## Table of crystals that contain gallium with their computed maximum atomic spin moment and volume per atom

For 8 crystals that contain gallium we calculated the maximum atomic spin moment and volume per atom with PBE+U in VASP, and the table collects the results.

```
crystal              max. spin moment of an atom (μB)  volume per atom (Å³)
BaCr2Ga2O7 (C2/c)                                2.94                  16.0
Eu2YGa6Ni9 (P6/mmm)                              6.70                  15.6
Eu2Zn11Ga6 (R-3m)                                6.72                  18.0
Eu2Ga5Cu3 (P-4m2)                                6.72                  19.6
Eu3Ga4Ni4 (I-43m)                                6.73                  19.4
EuGa2Co3 (P6/mmm)                                6.73                  15.7
Na2LiGdGa8 (P6/mmm)                              6.93                  21.0
GdGaCo (Pnma)                                    6.96                  21.1
```

In general, a larger volume per atom comes with a larger maximum atomic spin moment in this table, with some exceptions. Not every pair fits. For Eu2Zn11Ga6 the volume per atom is 18.0 Å³ and for EuGa2Co3 it is 15.7 Å³, so Eu2Zn11Ga6 is ahead there. Its maximum atomic spin moment, however, is smaller: 6.72 μB for Eu2Zn11Ga6, 6.73 μB for EuGa2Co3.